Calculations with PBEsol in Quantum ESPRESSO gave the effective hole mass and band gap of 7 crystals that contain oxygen, which are collected in the table below. Relaxation of the crystal structures had been carried out beforehand with PBE.

| crystal | structure | hole mass (mₑ) | band gap (eV) |
|---|---|---|---|
| Al3In3WO12 | R3 | 6.1 | 2.6 |
| Li2TaAsO6 | R3 | 3.7 | 2.9 |
| HfO2 | P2_1/c | 2.4 | 4.0 |
| Ta2O5 | Cmmm | 2.2 | 2.1 |
| Zr2HfSiO8 | I-4 | 2.2 | 4.0 |
| ZrHf2SnO8 | I-42m | 1.6 | 3.5 |
| Ti2N2O | Cc | 1.2 | 1.4 |

For the 3 crystals in the table that contain hafnium, the band gap averaged 3.8 eV. The remaining crystals averaged 2.2 eV. No clear relation between the band gap and the effective hole mass was apparent in this table.